Comparing product of resistivity and mean free path and basal-plane Drude plasma energy among crystals of two elements

The table summarizes PBE results from SIESTA for the product of resistivity and mean free path and basal-plane Drude plasma energy of 14 crystals of two elements. The crystal structures had been relaxed beforehand with PBEsol.

```json
[
  {"crystal": "CuRh", "structure": "P4/mmm", "resistivity × mean free path (×10⁻¹⁶ Ω m²)": 4.440, "basal-plane Drude plasma energy (eV)": 7.2},
  {"crystal": "NiRu", "structure": "R-3m", "resistivity × mean free path (×10⁻¹⁶ Ω m²)": 4.592, "basal-plane Drude plasma energy (eV)": 7.9},
  {"crystal": "WC", "structure": "WC type", "resistivity × mean free path (×10⁻¹⁶ Ω m²)": 25.296, "basal-plane Drude plasma energy (eV)": 3.3},
  {"crystal": "CuRh", "structure": "P3m1", "resistivity × mean free path (×10⁻¹⁶ Ω m²)": 7.197, "basal-plane Drude plasma energy (eV)": 6.1},
  {"crystal": "TaN", "structure": "NiAs type", "resistivity × mean free path (×10⁻¹⁶ Ω m²)": 15.460, "basal-plane Drude plasma energy (eV)": 5.0},
  {"crystal": "CuAu", "structure": "P4/mmm", "resistivity × mean free path (×10⁻¹⁶ Ω m²)": 8.224, "basal-plane Drude plasma energy (eV)": 8.4},
  {"crystal": "MoSi2", "structure": "I4/mmm", "resistivity × mean free path (×10⁻¹⁶ Ω m²)": 54.136, "basal-plane Drude plasma energy (eV)": 2.2},
  {"crystal": "CaSi2", "structure": "R-3m", "resistivity × mean free path (×10⁻¹⁶ Ω m²)": 39.820, "basal-plane Drude plasma energy (eV)": 2.1},
  {"crystal": "Li3Ga2", "structure": "R-3m", "resistivity × mean free path (×10⁻¹⁶ Ω m²)": 15.269, "basal-plane Drude plasma energy (eV)": 5.9},
  {"crystal": "WSi2", "structure": "I4/mmm", "resistivity × mean free path (×10⁻¹⁶ Ω m²)": 48.460, "basal-plane Drude plasma energy (eV)": 2.6},
  {"crystal": "AlCu", "structure": "P3m1", "resistivity × mean free path (×10⁻¹⁶ Ω m²)": 10.085, "basal-plane Drude plasma energy (eV)": 6.9},
  {"crystal": "LaHg2", "structure": "P6/mmm", "resistivity × mean free path (×10⁻¹⁶ Ω m²)": 12.053, "basal-plane Drude plasma energy (eV)": 4.3},
  {"crystal": "Ti2C", "structure": "R-3m", "resistivity × mean free path (×10⁻¹⁶ Ω m²)": 12.420, "basal-plane Drude plasma energy (eV)": 4.0},
  {"crystal": "AlCu", "structure": "P4/mmm", "resistivity × mean free path (×10⁻¹⁶ Ω m²)": 8.262, "basal-plane Drude plasma energy (eV)": 7.5}
]
```

The basal-plane Drude plasma energy and the product of resistivity and mean free path tend to run counter to each other, with a higher basal-plane Drude plasma energy generally accompanied by a smaller product of resistivity and mean free path. Not every crystal follows this pattern. Compare CuAu and CuRh (P4/mmm), whose basal-plane Drude plasma energy values are 8.4 eV and 7.2 eV, respectively. Although the basal-plane Drude plasma energy of CuAu is higher, its product of resistivity and mean free path (8.224 ×10⁻¹⁶ Ω m²) is larger than that of CuRh (P4/mmm) (4.440 ×10⁻¹⁶ Ω m²).